Table of sheets that contain cadmium with their band gap, electron affinity and mean nearest-neighbour distance

The table below lists the band gap, electron affinity and mean nearest-neighbour distance of 11 sheets that contain cadmium, all calculated with r2SCAN+D3(BJ) in VASP 6.6.1.

```json
[
  {"crystal": "CdMoTeO6", "form": "2 layers", "band gap (eV)": 3.464, "electron affinity (eV)": 4.836, "mean nearest-neighbour distance (Å)": 1.8631},
  {"crystal": "CdPSe3", "form": "2 layers", "band gap (eV)": 1.750, "electron affinity (eV)": 4.146, "mean nearest-neighbour distance (Å)": 2.3159},
  {"crystal": "Zn3CdCl8", "form": "2 layers", "band gap (eV)": 4.914, "electron affinity (eV)": 3.243, "mean nearest-neighbour distance (Å)": 2.4808},
  {"crystal": "CdGeBr6", "form": "2 layers", "band gap (eV)": 1.825, "electron affinity (eV)": 5.424, "mean nearest-neighbour distance (Å)": 2.5324},
  {"crystal": "MgCd2Cl6", "form": "2 layers", "band gap (eV)": 4.677, "electron affinity (eV)": 3.633, "mean nearest-neighbour distance (Å)": 2.5398},
  {"crystal": "ZnCdBr2Cl2", "form": "2 layers", "band gap (eV)": 4.001, "electron affinity (eV)": 3.546, "mean nearest-neighbour distance (Å)": 2.5532},
  {"crystal": "CdCl2", "form": "turned 180°, Cl over Cl", "band gap (eV)": 4.510, "electron affinity (eV)": 3.839, "mean nearest-neighbour distance (Å)": 2.6431},
  {"crystal": "Cd3Br4Cl2", "form": "single layer", "band gap (eV)": 4.117, "electron affinity (eV)": 3.625, "mean nearest-neighbour distance (Å)": 2.7130},
  {"crystal": "CdBr2", "form": "2 layers", "band gap (eV)": 3.720, "electron affinity (eV)": 3.863, "mean nearest-neighbour distance (Å)": 2.7883},
  {"crystal": "Cd2I3Cl", "form": "3 layers", "band gap (eV)": 2.473, "electron affinity (eV)": 4.161, "mean nearest-neighbour distance (Å)": 2.8708},
  {"crystal": "CdI2", "form": "3 layers", "band gap (eV)": 2.771, "electron affinity (eV)": 3.830, "mean nearest-neighbour distance (Å)": 3.0017}
]
```

Going up in band gap, the electron affinity mostly goes down: a larger band gap tends to come with a smaller electron affinity. One exception is CdMoTeO6 compared with CdPSe3: the band gap of CdMoTeO6 is larger (3.464 eV against 1.750 eV), but its electron affinity is larger, at 4.836 eV against 4.146 eV. MgCd2Cl6 and ZnCdBr2Cl2 are another exception: MgCd2Cl6 has the larger band gap (4.677 eV against 4.001 eV), but its electron affinity is larger (3.633 eV against 3.546 eV). Split the table by whether the crystals contain chlorine: the 6 that do average 3.675 eV in electron affinity, the others 4.420 eV. The largest electron affinity here belongs to CdGeBr6, at 5.424 eV. The smallest electron affinity belongs to Zn3CdCl8, at 3.243 eV.